### Computed band gaps of crystals of three elements

This table lists the band gaps of 10 crystals of three elements, as calculated with LDA in ABINIT 10.8.3. The crystal structures had been relaxed with PBEsol before these calculations. Unlike the other columns, the mean atomic mass comes directly from the formula.

<table>
<tr><th>crystal</th><th>band gap (eV)</th><th>mean atomic mass (u)</th></tr>
<tr><td>Al7InN8 (Cmmm)</td><td>3.6</td><td>25.98</td></tr>
<tr><td>NaScS2 (R-3m)</td><td>1.5</td><td>33.02</td></tr>
<tr><td>InPO4 (P3_121)</td><td>3.1</td><td>34.96</td></tr>
<tr><td>KNbO3 (R3m)</td><td>2.1</td><td>36.00</td></tr>
<tr><td>VInO4 (P-42_1m)</td><td>0.8</td><td>38.29</td></tr>
<tr><td>ZnAl2Se4 (I-4)</td><td>2.1</td><td>62.18</td></tr>
<tr><td>InAgO2 (R-3m)</td><td>0.3</td><td>63.67</td></tr>
<tr><td>VFeSb (half-Heusler)</td><td>0.3</td><td>76.18</td></tr>
<tr><td>Y3ScAg4 (Im-3m)</td><td>0.0</td><td>92.89</td></tr>
<tr><td>TaWMo2 (Heusler)</td><td>0.0</td><td>139.17</td></tr>
</table>

Crystals with a higher mean atomic mass mostly have a smaller band gap. Compared with NaScS2, KNbO3 has the higher mean atomic mass (36.00 u against 33.02 u), yet its band gap, at 2.1 eV against 1.5 eV, is larger. Calculations at the LDA level usually give band gaps smaller than those measured.